# Table of longitudinal speed of sound, mean nearest-neighbour distance, linear thermal expansion coefficient at 300 K and shear modulus for crystals that contain strontium

The table below lists the longitudinal speed of sound, mean nearest-neighbour distance, linear thermal expansion coefficient at 300 K and shear modulus of 9 crystals that contain strontium, as I calculated them with PET-OMAD-S in UPET 0.3.1.

```
crystal,structure,longitudinal speed of sound (km/s),mean nearest-neighbour distance (Å),linear thermal expansion at 300 K (×10⁻⁶/K),shear modulus (GPa)
SrCaZnN2,Cmcm,5.41,2.07,14.1,37.48
BaSr3S4,Pm-3m,4.77,3.04,13.9,29.65
BaSrMg4Sb4,C2/m,3.98,2.97,14.6,24.18
SrH2,fluorite,4.65,2.51,14.3,22.43
BaSr2Hg3,P-3m1,2.51,3.39,25.4,16.21
SrCl2,fluorite,4.18,2.99,23.6,14.50
SrWS4,I4_1/a,3.52,2.33,15.6,13.04
SrBr2,fluorite,3.26,3.16,27.7,10.81
Ba3Sr,Fm-3m,2.09,4.18,8.6,5.30
```

No crystal here has a mean nearest-neighbour distance above that of Ba3Sr (4.18 Å) or below that of SrCaZnN2 (2.07 Å). Crystals with a larger mean nearest-neighbour distance mostly have a lower longitudinal speed of sound. One deviation concerns BaSr3S4 and SrWS4: with 3.04 Å against 2.33 Å, BaSr3S4 has the larger mean nearest-neighbour distance, yet its longitudinal speed of sound, 4.77 km/s, is higher than the 3.52 km/s of SrWS4.